For 9 crystals that contain tungsten, the formation energy, mean nearest-neighbour distance and density were calculated with LDA, using GPAW 26.7.0. The results are given in the table below. The mean atomic mass is taken from the formula of each crystal and was not calculated.

```
crystal             mean atomic mass (u)  formation energy (eV/atom)  mean nearest-neighbour distance (Å)  density (g/cm³)
Ti2TaAl10W3 (P4mm)                    69                      -0.199                               2.7003              7.7
WSnS4 (P-6m2)                         72                      -0.531                               2.4761              6.3
ZrWC2 (P-6m2)                         75                      -0.502                               2.1903             11.3
TiZn6W (P4/mmm)                       78                      -0.097                               2.6602              9.6
TiAlCuW (F-43m)                       81                       0.085                               2.6321              9.5
NbWTeS3 (P3m1)                        83                      -0.902                               2.4670              7.3
W2Si3Ge (Aem2)                        87                      -0.312                               2.5829             10.7
WSnSe2S2 (P-6m2)                      87                      -0.394                               2.5811              7.2
WGe2 (P6_222)                        110                       0.046                               2.6246             12.5
```

In most cases, a higher formation energy goes together with a larger mean nearest-neighbour distance. Comparing TiAlCuW with Ti2TaAl10W3 shows an exception. The formation energy of TiAlCuW is higher (0.085 eV/atom against -0.199 eV/atom), while its mean nearest-neighbour distance is smaller (2.6321 Å against 2.7003 Å). Of the crystals in the table, TiAlCuW has the highest formation energy, at 0.085 eV/atom, and NbWTeS3 has the lowest, at -0.902 eV/atom.